# Elastic constant C44, mean nearest-neighbour distance, band gap and formation energy for a set of crystals that contain selenium

Calculations with revPBE+D3(BJ) in SIESTA have given us the elastic constant C44, mean nearest-neighbour distance, band gap and formation energy of 8 crystals that contain selenium, which are set out in the table below. As is usual for revPBE+D3(BJ), the calculated band gaps are expected to be smaller than those found by measurement. It should be kept in mind that these calculations say nothing about whether every crystal listed can be synthesised, and some are known only from theory.

| crystal | C44 (GPa) | mean nearest-neighbour distance (Å) | band gap (eV) | formation energy (eV/atom) |
|---|---|---|---|---|
| Mg3Se2S (I-4m2) | 20.3 | 2.5118 | 3.043 | −1.321 |
| SrMgTeSe (R3m) | 35.3 | 2.9265 | 2.201 | −1.542 |
| CaMgTeSe (R3m) | 41.9 | 2.8624 | 2.061 | −1.530 |
| Zn3Se2S (I-4m2) | 35.5 | 2.4099 | 1.790 | −0.603 |
| Ga2SeS (P-3m1) | 12.6 | 2.4254 | 1.238 | −0.680 |
| Cd3Se2S (I-4m2) | 17.1 | 2.6015 | 0.970 | −0.564 |
| ZnCd2Te2Se (P3m1) | 8.8 | 2.6230 | 0.701 | −0.262 |
| In2SeS (P-3m1) | 14.1 | 2.6156 | 0.587 | −0.575 |

Looking across the table, the elastic constant C44 and the band gap mostly move together, so that a higher elastic constant C44 usually comes with a larger band gap. The comparison between CaMgTeSe and Mg3Se2S runs the other way. Although the elastic constant C44 of CaMgTeSe is higher, at 41.9 GPa against 20.3 GPa, its band gap is smaller, at 2.061 eV against 3.043 eV. For the rest of the table the mean elastic constant C44 is 17.6 GPa, whereas for the 3 crystals that contain magnesium it is 32.5 GPa.